# Crystals of two elements: density and volume per atom

For 12 crystals of two elements, the density and volume per atom were computed with PW91, using SIESTA. The results are given in the table. No calculation was needed for the mean atomic mass, since it follows from the formula.

| crystal | density (g/cm³) | volume per atom (Å³) | mean atomic mass (u) |
|---|---|---|---|
| WO3 (P4/nmm) | 6.72 | 14.32 | 57.96 |
| SbO2 (C2/c) | 6.31 | 13.48 | 51.25 |
| PdO2 (rutile) | 6.88 | 11.14 | 46.14 |
| PdSi (NiAs type) | 6.95 | 16.07 | 67.25 |
| ScN (rock salt) | 4.26 | 11.50 | 29.48 |
| SrIr2 (cubic Laves) | 13.43 | 19.46 | 157.35 |
| NaBr (rock salt) | 3.09 | 27.65 | 51.45 |
| NbC (rock salt) | 7.69 | 11.33 | 52.46 |
| CoCu (WC type) | 8.90 | 11.42 | 61.24 |
| RuSi2 (fluorite) | 5.59 | 15.56 | 52.41 |
| Ta2Br (C2/m) | 12.44 | 19.65 | 147.27 |
| Cu3Ir (Cu3Au type) | 12.60 | 12.61 | 95.71 |

Looking at the density column, the largest value is 13.43 g/cm³ for SrIr2 and the smallest is 3.09 g/cm³ for NaBr. Crystals with a higher mean atomic mass mostly have a higher density as well, though this is a tendency and not a strict rule. The trend does not hold for RuSi2 and PdO2. The mean atomic mass is 52.41 u for RuSi2 and 46.14 u for PdO2, while the density is 5.59 g/cm³ and 6.88 g/cm³ respectively, so the density of RuSi2 is lower. It may seem surprising that RuSi2 is less dense than PdO2 although its atoms are heavier. The explanation is that they take up more room, 15.56 Å³ per atom against 11.14 Å³, and density is the mean atomic mass divided by the volume per atom. Compare NaBr and NbC. Their mean atomic masses are almost equal, 51.45 u and 52.46 u, while the density is 3.09 g/cm³ for NaBr and 7.69 g/cm³ for NbC.

As a rule, PW91 overestimates volumes slightly, so the densities it gives are slightly low.